# Values of mean nearest-neighbour distance and band gap for crystals of space group R3m

The table below lists the mean nearest-neighbour distance and band gap of 15 crystals of space group R3m, calculated with optB88-vdW in VASP.

\begin{tabular}{lrr}
\hline
crystal & mean nearest-neighbour distance (Å) & band gap (eV) \\
\hline
Ti7VC4 & 2.0683 & 0.00 \\
MgCdTe2 & 2.8172 & 1.18 \\
AlInAs2 & 2.5236 & 0.27 \\
WO2 & 2.0552 & 0.97 \\
Ti7NbC4 & 2.1104 & 0.00 \\
Ti7TaC4 & 2.1082 & 0.00 \\
AlCuTe2 & 2.5937 & 0.00 \\
B2SbAs & 2.1383 & 0.79 \\
CoPtSeO & 2.0761 & 0.00 \\
Si3Ge & 2.3794 & 0.63 \\
GaSe & 2.4787 & 0.59 \\
AlCuSe2 & 2.3897 & 0.00 \\
MoO2 & 2.0409 & 0.56 \\
CuI & 2.6231 & 1.13 \\
Cu2PtIr & 2.5959 & 0.00 \\
\hline
\end{tabular}

At 2.8172 Å, MgCdTe2 has the largest mean nearest-neighbour distance in the table, and MoO2, at 2.0409 Å, has the smallest. For the crystals listed, the band gap varies without any clear dependence on the mean nearest-neighbour distance.